The table lists distance to the site's neighbours, density of states near the Fermi level and change in volume per atom for 7 point defects in crystals that contain gold, calculated with PBE in VASP.

```
crystal,crystal structure,defect,mean distance to neighbours (Å),DOS within 0.4 eV of the Fermi level (states/eV per atom),change in volume (%)
In3Au4Sn,Pmm2,25% Ag,2.98,0.346,0.04
Au5Sn,R32,20% Pd,2.95,0.340,-3.06
ZnAu,CsCl type,"In-doped, cell of 32 atoms",2.87,0.241,1.77
AuPtSn2,P-3m1,"In-doped, cell of 36 atoms",2.86,0.418,-0.17
AuPdSn2,P-3m1,"Ga-doped, cell of 36 atoms",2.85,0.408,1.10
NaAu2,cubic Laves,25% Pt,2.76,0.288,-3.12
LaAl3Au,I4mm,"Pd-doped, cell of 25 atoms",2.50,0.331,-0.40
```

Across the table, distance to the site's neighbours and density of states near the Fermi level vary without a clear relation. In-doped ZnAu and In-doped AuPtSn2 have nearly the same distance to the site's neighbours (2.87 Å and 2.86 Å) but a clearly different density of states near the Fermi level (0.241 states/eV per atom and 0.418 states/eV per atom). For the 4 crystals that contain tin, the density of states near the Fermi level averages 0.378 states/eV per atom. The remaining crystals average 0.287 states/eV per atom.